## Table: work function and surface energy for films with (10-10) faces

The table below lists the work function and surface energy of 16 films with (10-10) faces, which I calculated with PBEsol in VASP.

| crystal | crystal structure | film | work function (eV) | surface energy (J/m²) |
|---|---|---|---|---|
| TaW6(10-10) | R-3 | 6.8 Å | 4.6 | 3.793 |
| V2WC3(10-10) | P-62c | 4.3 Å | 4.3 | 3.394 |
| NbMo2(10-10) | P-3m1 | 7.7 Å | 4.1 | 3.201 |
| NbN(10-10) | NiAs type | 10.2 Å | 3.8 | 2.585 |
| NiCu(10-10) | R-3m | 5.7 Å | 4.9 | 2.308 |
| AlCo(10-10) | R-3m | 5.4 Å | 4.3 | 1.953 |
| MnInCu4(10-10) | P6_3mc | 12.7 Å | 4.5 | 1.472 |
| Ni2P(10-10) | P-62m | 10.1 Å | 5.0 | 1.457 |
| Al2Cu(10-10) | P-3m1 | 12.3 Å | 4.1 | 1.252 |
| Ag(10-10) | P6_3/mmc | 9.9 Å | 4.5 | 1.040 |
| MgAg(10-10) | R-3m | 6.1 Å | 3.8 | 0.929 |
| MgZn2(10-10) | P6_3/mmc | 13.4 Å | 4.0 | 0.912 |
| CuAuSn2(10-10) | P-3m1 | 14.7 Å | 4.3 | 0.829 |
| NiTe2(10-10) | CdI2 type | 10.0 Å | 4.8 | 0.609 |
| NaLi6Sc(10-10) | R-3m | 5.8 Å | 2.8 | 0.419 |
| HgS(10-10) | P6_3mc | 10.8 Å | 5.1 | 0.342 |

The surface energy ranges from 0.342 J/m² for HgS(10-10) up to 3.793 J/m² for TaW6(10-10). Here surface energy and work function do not follow each other in any obvious way.